## Crystals that contain carbon: minimum direct gap, density and formation energy

This brief covers 9 crystals that contain carbon. Their minimum direct gap, density and formation energy were calculated with PBE, run in SIESTA.

| crystal | structure | minimum direct gap (eV) | density (g/cm³) | formation energy (eV/atom) |
|---|---|---|---|---|
| CsLu2AsC | P4mm | 0.76 | 5.8 | −0.449 |
| Si3Ge3SnC | Cm | 0.29 | 4.4 | 0.193 |
| Cs4CuRhC4 | P-3m1 | 1.00 | 4.2 | 0.073 |
| Zr2Si3C5 | R3m | 0.83 | 4.2 | −0.074 |
| TiZnCS | R3m | 1.05 | 3.9 | −0.174 |
| CsY2AsC | P4mm | 0.41 | 3.8 | −0.449 |
| BC2N | Pmm2 | 1.92 | 3.4 | −0.276 |
| SiCO4 | P2_1 | 6.53 | 2.7 | −1.766 |
| Li4SiCS6 | C2 | 1.57 | 1.9 | −0.815 |

On the whole, the minimum direct gap falls as the density rises. Cs4CuRhC4 and CsY2AsC run against this: Cs4CuRhC4 has the higher density (4.2 g/cm³ against 3.8 g/cm³), yet its minimum direct gap is larger, 1.00 eV against 0.41 eV. The mean density is 4.6 g/cm³ over the 3 crystals that contain caesium and 3.4 g/cm³ over the remainder. As a rule, PBE overestimates volumes slightly, so the densities come out slightly too low.